The table lists density, minimum direct gap and mean nearest-neighbour distance for 6 crystals of three elements. We compute every value with LDA, running SIESTA 5.4.2.

| crystal | density (g/cm³) | minimum direct gap (eV) | mean nearest-neighbour distance (Å) |
|---|---|---|---|
| Sc2Si2O7 (C2/m) | 3.5 | 4.626 | 1.7038 |
| In2Ge2O7 (C2/m) | 5.7 | 1.931 | 1.8270 |
| HgAs2O6 (P-31m) | 7.2 | 1.401 | 1.9169 |
| MgIn2Se4 (I-42d) | 5.4 | 1.019 | 2.6108 |
| KAg2Cl3 (Immm) | 4.6 | 1.690 | 2.6787 |
| K4ZnP2 (R-3m) | 2.1 | 1.096 | 2.7693 |

The mean nearest-neighbour distance runs from 1.7038 Å for Sc2Si2O7 up to 2.7693 Å for K4ZnP2. When the minimum direct gap goes up, the mean nearest-neighbour distance mostly goes down. KAg2Cl3 breaks this: its minimum direct gap is 1.690 eV against 1.401 eV for HgAs2O6, so it has the larger minimum direct gap, yet its mean nearest-neighbour distance of 2.6787 Å is larger than the 1.9169 Å of HgAs2O6.